# Formation energy and mean nearest-neighbour distance calculated for crystals of space group Pm that contain sulfur

The following table gives the formation energy and mean nearest-neighbour distance of 11 crystals of space group Pm that contain sulfur, as calculated in UPET with PET-MAD-S 1.6+D3(BJ). The mean atomic mass is taken from the formula of each crystal and was not calculated.

```
crystal      mean atomic mass (u)  formation energy (eV/atom)  mean nearest-neighbour distance (Å)
Bi3SbTe3S3                  122.8                     -0.3570                                 2.88
Ga4In4Se7S                   82.7                     -0.6747                                 2.50
Sb7AsS12                     65.6                     -0.3606                                 2.48
Al8Te3Se3S2                  56.2                     -0.6991                                 2.44
Sb4SeS3I4                    97.5                     -0.5247                                 2.72
W2SeS3                       90.5                     -0.9192                                 2.42
Cd4Se3S                      89.8                     -0.7672                                 2.59
Mo4Se3S5                     65.1                     -0.9441                                 2.43
Cd3HgSe2S2                   95.0                     -0.6596                                 2.57
Cd3HgSe3S                   100.8                     -0.6407                                 2.59
Sb8Te3Se2S7                  87.0                     -0.2847                                 2.58
```

In most cases, a higher mean atomic mass goes together with a larger mean nearest-neighbour distance. Compare W2SeS3 and Ga4In4Se7S: the mean atomic mass is higher for W2SeS3 (90.5 u as opposed to 82.7 u), yet the mean nearest-neighbour distance of W2SeS3 is smaller, at 2.42 Å against 2.50 Å. Whether all of these crystals can be made is not something these calculations can tell. Some of them are known only on paper.